## Calculated values of elastic constant C11, elastic constant C12 and maximum zone-centre phonon frequency without LO shift across crystals of space group R3 that contain oxygen

For 8 crystals of space group R3 that contain oxygen, we report the elastic constant C11, elastic constant C12 and maximum zone-centre phonon frequency without LO shift as obtained from calculations with PET-OMat-S, run in UPET 0.3.1. No calculation is needed for the mean atomic mass, which is obtained from the composition given by the formula.

| crystal | C11 (GPa) | mean atomic mass (u) | C12 (GPa) | max. phonon at Γ, no LO shift (cm⁻¹) |
|---|---|---|---|---|
| AlFeBi2O6 | 243.75 | 59.7 | 116 | 665 |
| NaFeBi2O6 | 181.06 | 59.3 | 88 | 550 |
| Cd2WGeO6 | 160.44 | 57.7 | 87 | 779 |
| ScBBi2O6 | 177.54 | 57.0 | 90 | 1088 |
| Ga3In3WO12 | 165.06 | 48.9 | 89 | 828 |
| VAl2BiO6 | 318.25 | 41.0 | 143 | 681 |
| BaTiFe2O6 | 254.54 | 39.3 | 100 | 657 |
| AlNi2SbO6 | 338.26 | 36.2 | 132 | 694 |

The elastic constants C12 and elastic constants C11 in the table broadly rise together, so that a crystal with a higher elastic constant C12 usually also has a higher elastic constant C11. Set against BaTiFe2O6, AlFeBi2O6 breaks the pattern: with 116 GPa its elastic constant C12 is higher than the 100 GPa of BaTiFe2O6, but with 243.75 GPa its elastic constant C11 is lower than the 254.54 GPa of BaTiFe2O6. Of all entries, AlNi2SbO6 has the highest elastic constant C11, at 338.26 GPa, while Cd2WGeO6 has the lowest elastic constant C11, at 160.44 GPa. For the 3 crystals that contain aluminium, the mean elastic constant C11 comes to 300.09 GPa, against 187.73 GPa for the other entries.